For 9 point defects in crystals that contain germanium, defect formation energy, maximum shift of a host atom and maximum gap near the Fermi level were calculated with r2SCAN using VASP 6.6.1. The results are listed below.

```
crystal      crystal structure                                                     defect  defect formation energy (eV)  max. shift of a host atom (Å)  max. gap near the Fermi level (eV)
Si2Ge                     Imm2                           H interstitial, cell of 31 atoms                          1.70                           0.46                               0.572
Si2GeSnO8                   Pm                 Si vacancy (site 2 of 2), cell of 47 atoms                         14.30                           0.32                               2.352
Si3GeO8                   Cmmm                          He interstitial, cell of 25 atoms                          3.22                           0.25                               4.842
GeC7                     P-43m  Ge-on-C antisite (next to 3 C and 1 Ge), cell of 64 atoms                          5.19                           0.25                               1.894
GeSb2Te2Se2                  –                 Sb-on-Ge antisite, sheet, cell of 28 atoms                          0.38                           0.13                               0.833
SiGe                     P-6m2                        Ge-on-Si antisite, cell of 36 atoms                         -0.05                           0.04                               0.551
Si6Ge                      R3m          Si-on-Ge antisite (site 2 of 2), cell of 42 atoms                          0.00                           0.04                               0.732
Si5GeSn2                  Amm2                        Si-on-Ge antisite, cell of 32 atoms                          0.04                           0.04                               0.329
SiGeSn2                  P-4m2                        Si-on-Ge antisite, cell of 32 atoms                          0.22                           0.03                               0.265
```

The largest maximum shift of a host atom in the table belongs to the H interstitial in Si2Ge at 0.46 Å, the smallest to the Si-on-Ge antisite in SiGeSn2 at 0.03 Å. Defect formation energy generally follows maximum shift of a host atom: crystals whose maximum shift of a host atom is larger mostly have a higher defect formation energy. The tendency does not hold for the H interstitial in Si2Ge and the Ge-on-C antisite in GeC7. With maximum shift of a host atom values of 0.46 Å and 0.25 Å, the defect formation energy of the H interstitial in Si2Ge is lower: 1.70 eV against 5.19 eV.

Energies are for neutral defects, referenced to the pure elements as the source and sink of atoms.